The table below has 13 point defects in crystals that contain gallium in it. The columns are change in volume per atom and maximum atomic spin moment. None of it is measured. It all comes from r2SCAN runs in the unnamed plane-wave code.

```
crystal     crystal structure                                           defect  change in volume (%)  max. spin moment of an atom (μB)
MnGaGe                 P4/nmm                       As-doped, cell of 24 atoms                  0.05                               3.4
GaP               zinc blende                       Ta-doped, cell of 32 atoms                  1.12                               0.9
GaCuW2O8                   P2                                          6.25% N                  0.13                               0.5
MnGa2Se4                  I-4                       Cr-doped, cell of 35 atoms                  0.25                               4.4
GaSb              zinc blende                                         12.5% Ta                  2.27                               1.2
GaInN2                  P-4m2  25% Eu, −0.5% biaxial strain in the (001) plane                  2.80                               6.0
GaN                  wurtzite                       Cu-doped, cell of 36 atoms                  0.06                               0.7
Al2Ga2GeO8               C2/m                        N-doped, cell of 26 atoms                  0.93                               0.6
LaGaO3                   R-3c                                          4.17% P                  3.86                               0.4
Al2GaB3N6                P3m1                       Si-doped, cell of 48 atoms                  1.99                               0.1
ZnGa2S4                 P-42m                       As-doped, cell of 28 atoms                  1.51                               0.4
NbGaO4                   C2/m                       Sn-doped, cell of 36 atoms                  2.09                               0.2
CaGa2O4                spinel                       Na-doped, cell of 28 atoms                 −0.64                               0.2
```

Sort by the maximum atomic spin moment and look at the change in volume per atom. It jumps around. No clear relation. For the maximum atomic spin moment, the two ends are GaInN2 with 25% Eu at 6.0 μB and Si-doped Al2GaB3N6 at 0.1 μB. Now group them. Crystals that contain oxygen: 5 of them, mean maximum atomic spin moment 0.4 μB. All the others: mean maximum atomic spin moment 2.1 μB.